For 16 films that contain zinc, the electron affinity, ionisation energy and band gap were calculated with LDA in GPAW and are given below. All calculations start from structures previously relaxed with r2SCAN.

```
crystal,crystal structure,film,electron affinity (eV),ionisation energy (eV),band gap (eV)
Zn2AgBO4(100),I-42m,7.1 Å,6.1,6.78,0.696
MgZn2CdS4(010),Cm,3.9 Å,3.6,6.58,2.982
Zn2BeS3(11-20),P3m1,5.5 Å,4.1,6.42,2.350
CdZnS2(11-20),P3m1,7.9 Å,4.4,6.33,1.960
ZnO(110),zinc blende,8.0 Å,5.0,6.25,1.200
ZnS(110),zinc blende,9.5 Å,4.0,6.22,2.217
Zn2TeSe(11-20),P3m1,4.2 Å,3.1,5.98,2.861
ZnHgSeS(11-20),R3m,8.1 Å,4.8,5.90,1.139
ZnSe(110),zinc blende,10.0 Å,4.2,5.87,1.633
ZnCdTe2(11-20),P3m1,6.6 Å,3.9,5.69,1.798
MgZn2Te3(11-20),P3m1,8.7 Å,3.7,5.61,1.867
Zn3TeSeS(100),Imm2,6.1 Å,4.1,5.53,1.469
MgZnO2(11-20),P-6m2,3.5 Å,3.7,5.22,1.558
CaZn2P2(10-11),P-3m1,6.1 Å,4.2,5.04,0.866
ZnSn2O3(100),C2/m,4.4 Å,4.0,4.87,0.824
Mg5ZnO6(010),Cmmm,19.0 Å,2.2,4.65,2.442
```

Where the band gap is larger, the electron affinity is usually smaller. The trend does not hold for CdZnS2(11-20) compared with ZnSn2O3(100). With a band gap of 1.960 eV against 0.824 eV, CdZnS2(11-20) still has the larger electron affinity, 4.4 eV against 4.0 eV. Zn2BeS3(11-20) and MgZnO2(11-20) also depart from the trend. The band gap of Zn2BeS3(11-20) is larger, 2.350 eV compared with 1.558 eV, but its electron affinity of 4.1 eV is larger than the 3.7 eV of MgZnO2(11-20).